The density and volume per atom of 12 crystals of space group I4/mmm that contain oxygen are given below. These values come from calculations with PBE in VASP. Note on the mass column: it comes from the formula alone, not from the calculations.

| crystal | density (g/cm³) | volume per atom (Å³) | mean atomic mass (u) |
|---|---|---|---|
| MgO | 3.50 | 9.55 | 20 |
| MgNb2O4 | 3.50 | 18.57 | 39 |
| Al6O | 2.41 | 17.53 | 25 |
| La4O | 5.60 | 33.91 | 114 |
| BiAs2O2 | 6.60 | 19.67 | 78 |
| Bi2Te2O | 6.99 | 32.74 | 138 |
| In2Te2O | 5.60 | 29.71 | 100 |
| ZnBe2Te2O | 4.58 | 21.45 | 59 |
| FeO | 5.96 | 10.01 | 36 |
| NaTaO2 | 6.80 | 14.41 | 59 |
| In2O | 5.03 | 27.02 | 82 |
| SrAl2O2 | 2.99 | 19.26 | 35 |

A tendency appears when we sort by the volume per atom. As the volume per atom becomes larger, the mean atomic mass mostly becomes higher. An example against the trend is SrAl2O2 compared with NaTaO2. With 19.26 Å³ against 14.41 Å³, SrAl2O2 has the larger volume per atom. Its mean atomic mass, however, is lower: 35 u against 59 u. We find the same kind of exception for Al6O and FeO. Here Al6O has the larger volume per atom, 17.53 Å³ compared with 10.01 Å³. Its mean atomic mass should then follow the tendency. Instead, the mean atomic mass of Al6O is lower, at 25 u compared with 36 u for FeO.